## Computed values of density of states near the Fermi level and distance to the site's neighbours for point defects in crystals that contain carbon

The table below lists the density of states near the Fermi level and distance to the site's neighbours of 21 point defects in crystals that contain carbon, as calculated with r2SCAN in the unnamed code.

| crystal | crystal structure | defect | DOS within 0.4 eV of the Fermi level (states/eV per atom) | mean distance to neighbours (Å) |
|---|---|---|---|---|
| Si3Ge2SnC2 | P3m1 | B-doped, cell of 32 atoms | 0.082 | 1.9830 |
| Si5Ge3SnC3 | Cm | 8.33% P | 0.113 | 2.3529 |
| Si13C3 | Pm | 3.85% Sb | 0.131 | 2.4814 |
| ZrHfC2 | R-3m | P-doped, cell of 28 atoms | 0.140 | 2.4849 |
| Zr2NbC2N | P-3m1 | Ta-doped, cell of 24 atoms | 0.252 | 2.2608 |
| Zr2Hf2CN3 | R3m | O-doped, cell of 32 atoms | 0.258 | 2.3774 |
| Zr3C2N | P-31m | O-doped, cell of 36 atoms | 0.288 | 2.3874 |
| WSiC2 | P3m1 | 8.33% Sc | 0.308 | 2.1531 |
| Ti2CN | R-3m | O-doped, cell of 28 atoms | 0.319 | 2.2054 |
| TaNb6C7 | R-3m | 5.56% Bi | 0.324 | 2.3643 |
| Ti5C2N3 | C2/m | O-doped, cell of 30 atoms | 0.338 | 2.2038 |
| TiNb5C3N3 | Cm | 16.7% O | 0.341 | 2.3365 |
| Nb2Si3C5 | Imm2 | 20% B | 0.346 | 2.1048 |
| Nb2AlC | P6_3/mmc | 12.5% Sn | 0.351 | 3.0147 |
| Nb2C | CdI2 type | 25% N, −1% biaxial strain in the (0001) plane | 0.377 | 2.1767 |
| Ta2GaC | P6_3/mmc | Si-doped, cell of 32 atoms | 0.380 | 2.3457 |
| TaVC2 | R-3m | Pb-doped, cell of 28 atoms | 0.406 | 2.3305 |
| HfWGeC | R3m | O-doped, cell of 28 atoms | 0.450 | 2.3739 |
| VC | rock salt | 12.5% Ti | 0.495 | 2.1082 |
| Zr3C2 | R-3c | 25% N | 0.597 | 2.3108 |
| Ti3AlC | Pm-3m | Zr-doped, cell of 40 atoms | 0.640 | 2.1940 |

The highest density of states near the Fermi level in the table is found for Zr-doped Ti3AlC, at 0.640 states/eV per atom, and the lowest density of states near the Fermi level for B-doped Si3Ge2SnC2, at 0.082 states/eV per atom. The density of states near the Fermi level and the distance to the site's neighbours appear to vary independently of each other in this set. Averaged over the 5 crystals that contain silicon, the density of states near the Fermi level comes to 0.196 states/eV per atom, against 0.372 states/eV per atom for the crystals that do not.